# Table of crystals that contain indium with their volume per atom, density and band gap

Below you'll find volume per atom, density and band gap for 15 crystals that contain indium. These are calculated values (PBEsol, run in VASP). The mean atomic mass isn't a calculated result. It follows directly from the formula.

| crystal | mean atomic mass (u) | volume per atom (Å³) | density (g/cm³) | band gap (eV) |
|---|---|---|---|---|
| InW3 (Fm-3m) | 166.6 | 16.63 | 16.633 | 0.0 |
| AlInPt5 (P4/mmm) | 159.6 | 16.04 | 16.521 | 0.0 |
| InCoAuBi (Pmn2_1) | 144.9 | 19.90 | 12.091 | 0.0 |
| Y3Sc2InSb6 (P3m1) | 100.2 | 27.16 | 6.124 | 0.0 |
| InAlSb2 (Pmc2_1) | 96.3 | 31.78 | 5.033 | 0.5 |
| InB4Sb5 (Cm) | 76.7 | 20.45 | 6.227 | 0.0 |
| ZnAl3In (P-1) | 52.2 | 18.00 | 4.817 | 0.0 |
| AlInP2 (R3m) | 50.9 | 22.80 | 3.709 | 1.3 |
| VInC2 (R3m) | 47.4 | 13.63 | 5.780 | 0.6 |
| Al2Ga2InP5 (Pm) | 46.3 | 21.22 | 3.624 | 1.2 |
| Sc6InBiN8 (C2/m) | 44.1 | 12.02 | 6.092 | 0.0 |
| ScInCu2O4 (P2/m) | 43.9 | 13.19 | 5.521 | 1.4 |
| Al2GaInS6 (P-3m1) | 43.1 | 19.62 | 3.647 | 0.9 |
| Sc5InN6 (P-6m2) | 35.3 | 13.44 | 4.363 | 1.0 |
| ScInB2O6 (R-3) | 27.7 | 10.24 | 4.499 | 4.1 |

The mean atomic mass and the band gap tend to move in opposite directions here. Where the mean atomic mass is higher, the band gap is usually smaller. InAlSb2 doesn't fit that tendency. Its mean atomic mass is higher than that of Sc6InBiN8 (96.3 u against 44.1 u), yet its band gap is larger (0.5 eV against 0.0 eV). AlInP2 and Al2GaInS6 are another exception: AlInP2 has the higher mean atomic mass (50.9 u against 43.1 u), but its band gap is larger (1.3 eV against 0.9 eV). Band gaps from PBEsol usually fall short of the measured values.